The table holds 15 crystals that contain potassium. It lists their band gap and net spin moment per atom. The unnamed code was used to compute these with r2SCAN. The geometry of each crystal was first relaxed with PBEsol. Unlike the other values, the mean atomic mass is not computed. It comes from the formula alone.

| crystal | structure | band gap (eV) | mean atomic mass (u) | net moment per atom (μB) |
|---|---|---|---|---|
| KNiF3 | I4/mcm | 2.55 | 31.0 | 0.400 |
| KZr2FeO6 | Amm2 | 1.37 | 37.3 | 0.500 |
| K2RhF6 | P-3m1 | 0.31 | 32.8 | 0.111 |
| KCrSbO3 | Imm2 | 0.00 | 43.5 | 0.559 |
| KYCoO3 | Imm2 | 0.48 | 39.2 | 0.167 |
| KEuHfNbO6 | P4/nmm | 0.00 | 55.8 | 0.686 |
| K2MnCoF6 | P4/mmm | 0.00 | 30.6 | 0.781 |
| K4MoPbCl12 | R-3m | 0.00 | 49.2 | 0.109 |
| KNaNiF4 | I4mm | 3.42 | 28.1 | 0.000 |
| KCrBiO3 | Imm2 | 0.00 | 58.0 | 0.567 |
| K3CeF6 | Fm-3m | 0.53 | 37.1 | 0.100 |
| K2CuF4 | I4/mmm | 0.20 | 31.1 | 0.000 |
| KCrF3 | I4/mcm | 0.00 | 29.6 | 0.800 |
| K2MnF4 | I4/mmm | 3.00 | 29.9 | 0.000 |
| KFe2As2 | I4/mmm | 0.00 | 60.1 | 0.482 |

- Among the crystals here, 3 contain chromium. For these, the net spin moment per atom averages 0.642 μB. For all others it averages 0.278 μB.
- Crystals with a larger band gap mostly have a smaller net spin moment per atom. This is a tendency, not a strict rule.
- Compare KNiF3 with K2CuF4. The band gap is larger for KNiF3, at 2.55 eV against 0.20 eV. The net spin moment per atom of KNiF3, 0.400 μB, is nevertheless larger than that of K2CuF4, 0.000 μB.

Whether each of these crystals can be made remains open. Such calculations do not answer it. Some exist only on paper.